Computed volume per atom and density for crystals of space group Cmcm

I calculated the volume per atom and density of 8 crystals of space group Cmcm with PET-MAD-S 1.6 in UPET 0.3.1, and the table below lists the results. The mean atomic mass is fixed by the formula, so it is not part of the calculated results.

```
crystal,mean atomic mass (u),volume per atom (Å³),density (g/cm³)
CsAgCl2,78,29.988,4.31
Hf3N2O3,76,13.973,9.08
BaSi6,44,19.979,3.63
NaIO2F2,37,15.488,3.93
SrLi2Nb2O7,33,11.690,4.73
NaGaF4,28,12.878,3.63
NaAlF4,21,11.812,2.95
NaBF4,18,11.566,2.63
```

I see a tendency for the volume per atom to be larger where the mean atomic mass is higher. Compare Hf3N2O3 and BaSi6. The mean atomic mass of Hf3N2O3 is higher (76 u against 44 u), and still its volume per atom is smaller (13.973 Å³ against 19.979 Å³). CsAgCl2 has the largest volume per atom in the table (29.988 Å³), and NaBF4 has the smallest volume per atom (11.566 Å³).